The table below lists the density, minimum direct gap and volume per atom of 8 crystals that contain gallium, calculated with PBE in SIESTA. The column for mean atomic mass came from the formula alone, not from the calculations.

| crystal | density (g/cm³) | minimum direct gap (eV) | mean atomic mass (u) | volume per atom (Å³) |
|---|---|---|---|---|
| Ga2Te5 (I4/m) | 5.5 | 1.0 | 111 | 33.51 |
| GaAgSeS (I2_12_12_1) | 5.0 | 0.6 | 72 | 24.01 |
| LuGa2InO6 (P-3m1) | 7.1 | 1.6 | 53 | 12.35 |
| LaGaO3 (I4/mcm) | 7.0 | 3.2 | 51 | 12.23 |
| ScGaO3 (R-3) | 4.9 | 4.3 | 33 | 11.06 |
| MgGa2SiO6 (P-6m2) | 4.5 | 0.5 | 29 | 10.52 |
| Sc2AlGaO6 (P-6m2) | 4.2 | 3.1 | 28 | 11.05 |
| GaAl3N4 (P-43m) | 3.9 | 3.4 | 26 | 10.99 |

The largest volume per atom in the table was found for Ga2Te5, at 33.51 Å³. The smallest volume per atom was that of MgGa2SiO6, at 10.52 Å³. On the whole, the volume per atom tended to be larger where the mean atomic mass was higher.

The trend did not hold for MgGa2SiO6 and Sc2AlGaO6: MgGa2SiO6 had the higher mean atomic mass (29 u, against 28 u for Sc2AlGaO6), but its volume per atom, 10.52 Å³, was smaller than that of Sc2AlGaO6, 11.05 Å³. Taking only the 5 crystals that contain oxygen gave a mean volume per atom of 11.44 Å³. The other crystals averaged 22.84 Å³.